The table lists density and volume per atom for 15 crystals that contain silicon, calculated with PET-OMAD-S in UPET. Mean atomic mass is not a calculated result. It follows from the formula.

```
crystal,structure,density (g/cm³),mean atomic mass (u),volume per atom (Å³)
Cd2SiSnAs4,I-4,5.399,83.9,25.808
Si2Ge7Sn3,Cm,5.109,76.7,24.936
SiSn,Iba2,5.037,73.4,24.195
Ba2SrSi6,P-3m1,4.102,59.0,23.872
SiGe3,Cm,4.651,61.5,21.955
ScSiGe,I-4m2,4.484,48.6,17.982
SiGe2C,Cm,4.444,46.3,17.315
GaSi,CsCl type,5.014,48.9,16.196
NiPtSiGe,P2_1/m,10.493,88.6,14.025
NbW2MoSi8,P2/m,7.949,65.1,13.599
Ni4SiGe3,Pm,7.808,60.1,12.780
LuScSi2O7,C2,4.870,35.3,12.031
WSi3C4,P3m1,6.006,39.5,10.926
Al3Si6N11,P4bm,3.083,20.2,10.869
LiSi2N3,Cmc2_1,2.986,17.5,9.744
```

In most pairs of crystals, the one with the higher mean atomic mass also has the higher density. Compare SiGe3 and WSi3C4: mean atomic mass is 61.5 u and 39.5 u, density is 4.651 g/cm³ and 6.006 g/cm³. So SiGe3 has the higher mean atomic mass but the lower density. Why SiGe3 is less dense than WSi3C4 even with heavier atoms: each atom of SiGe3 has 21.955 Å³, each atom of WSi3C4 only 10.926 Å³. As density is mean atomic mass over volume per atom, that accounts for it. The same break in the trend shows for Ba2SrSi6 and LuScSi2O7. The mean atomic mass of Ba2SrSi6 is higher, 59.0 u against 35.3 u, while its density (4.102 g/cm³) is lower than that of LuScSi2O7 (4.870 g/cm³). Ba2SrSi6 is less dense than LuScSi2O7 although its atoms are heavier. The reason is space: its volume per atom is 23.872 Å³, against 12.031 Å³ for LuScSi2O7. Density is mean atomic mass over volume per atom, so the extra room decides it. Ba2SrSi6 (59.0 u) and Ni4SiGe3 (60.1 u) are close in mean atomic mass, yet their density is 4.102 g/cm³ and 7.808 g/cm³. Some of these crystals exist only on paper. The calculations do not show which of them can be made.